I computed densities of states near the Fermi level for 14 crystals with the fluorite structure with PBE, using FLEUR MaX-R8.1. The results are in the table. I relaxed all crystal structures with PBEsol before these calculations. I took the mean atomic mass from the formula, not from the calculations.

| crystal | DOS within 0.2 eV of the Fermi level (states/eV per atom) | mean atomic mass (u) |
|---|---|---|
| ZrCl2 | 1.720 | 54.04 |
| CuRu2 | 1.430 | 88.56 |
| NiW2 | 1.210 | 142.12 |
| TiSi2 | 1.090 | 34.68 |
| RuSi2 | 0.735 | 52.41 |
| TiH2 | 0.566 | 16.63 |
| AuSn2 | 0.539 | 144.80 |
| AuGe2 | 0.515 | 114.08 |
| ZrH2 | 0.457 | 31.08 |
| IrSn2 | 0.427 | 143.21 |
| HfH2 | 0.400 | 60.17 |
| LiGa2 | 0.361 | 48.80 |
| CoSi2 | 0.339 | 38.37 |
| GePb2 | 0.291 | 162.34 |

Of all entries, ZrCl2 has the highest density of states near the Fermi level (1.720 states/eV per atom) and GePb2 the lowest (0.291 states/eV per atom). I find no clear relation between the density of states near the Fermi level and the mean atomic mass in this table. TiH2 0.566 states/eV per atom, ZrH2 0.457 states/eV per atom, HfH2 0.400 states/eV per atom: one element moves down the periodic table, and the density of states near the Fermi level goes down at each step.